**Density and lattice parameter a in crystals of space group I4/mmm that contain nitrogen, calculated values**

This entry gives density and lattice parameter a for 8 crystals of space group I4/mmm that contain nitrogen. The values come from SevenNet-l3i5+D3(BJ) calculations in SevenNet 0.13.0. Mean atomic mass does not depend on the calculations. The formula fixes it.

```
crystal,density (g/cm³),mean atomic mass (u),a (Å)
Zr2N2O,4.165,45.29,4.032
Sc2GaN3,5.173,33.61,3.149
Hf2N2O,7.735,80.20,3.964
Sc4InN5,5.243,36.47,3.197
Sc2InN3,5.821,41.13,3.215
Sc2AlN3,4.230,26.49,3.113
Sc4AlN5,4.288,27.68,3.135
Sr2TiBr2N2,4.971,58.70,4.111
```

The lattice parameter a of Sr2TiBr2N2 is 4.111 Å, the largest here. The lattice parameter a of Sc2AlN3 is 3.113 Å, the smallest here. A higher mean atomic mass mostly goes with a larger lattice parameter a in this table. Hf2N2O goes against this: its mean atomic mass is higher than that of Zr2N2O (80.20 u against 45.29 u), yet its lattice parameter a is smaller (3.964 Å against 4.032 Å). Crystals that contain scandium number 5. On average their lattice parameter a is 3.162 Å. For the remaining crystals it is 4.036 Å. Down one group: Sc2AlN3 3.113 Å, Sc2GaN3 3.149 Å, Sc2InN3 3.215 Å. The lattice parameter a rises at each step.